Computed distance to the site's neighbours and substitution energy of point defects in crystals that contain sulfur

Calculations with PET-MAD-S 1.6 in UPET 0.3.1 supplied the distance to the site's neighbours and substitution energy of the 11 point defects in crystals that contain sulfur shown in the table.

<table>
<tr><th>crystal</th><th>crystal structure</th><th>defect</th><th>mean distance to neighbours (Å)</th><th>substitution energy (eV)</th></tr>
<tr><td>NiS</td><td>NiAs type</td><td>Cl-doped, cell of 36 atoms</td><td>2.54</td><td>0.221</td></tr>
<tr><td>Mo6SnS8</td><td>R-3</td><td>Cl-doped, cell of 30 atoms</td><td>2.48</td><td>−0.429</td></tr>
<tr><td>PbSnS2</td><td>P4/mmm</td><td>Bi-doped, cell of 32 atoms</td><td>2.88</td><td>1.080</td></tr>
<tr><td>Zn3Hg3Se2S4</td><td>P3m1</td><td>P-doped, cell of 36 atoms</td><td>2.42</td><td>0.974</td></tr>
<tr><td>TiSn3Se4S4</td><td>Cm</td><td>P-doped, cell of 24 atoms</td><td>2.34</td><td>2.538</td></tr>
<tr><td>CdPbTeS</td><td>R3m</td><td>Bi-doped, cell of 28 atoms</td><td>3.07</td><td>0.682</td></tr>
<tr><td>Na2TiCuS4</td><td>P-6m2</td><td>Nb-doped, cell of 32 atoms</td><td>2.35</td><td>0.623</td></tr>
<tr><td>InCuSeS</td><td>R3m</td><td>Pb-doped, cell of 28 atoms</td><td>2.86</td><td>1.085</td></tr>
<tr><td>TiS2</td><td>–</td><td>P-doped, sheet, cell of 36 atoms</td><td>2.40</td><td>2.335</td></tr>
<tr><td>Cu2ZnSnS4</td><td>I-4</td><td>Mg-doped, cell of 32 atoms</td><td>2.43</td><td>−1.192</td></tr>
<tr><td>ZrSO</td><td>P4/nmm</td><td>Lu-doped, cell of 24 atoms</td><td>2.26</td><td>0.104</td></tr>
</table>

Among the crystals listed, P-doped TiSn3Se4S4 has the highest substitution energy, at 2.538 eV, and Mg-doped Cu2ZnSnS4 the lowest substitution energy, at −1.192 eV. No consistent trend connects the substitution energy with the distance to the site's neighbours in this table. A mean substitution energy of 1.832 eV applies to the 3 crystals that contain titanium, while the rest average 0.316 eV. Each defect is neutral, and its energy is calculated for atoms exchanged with the pure elements.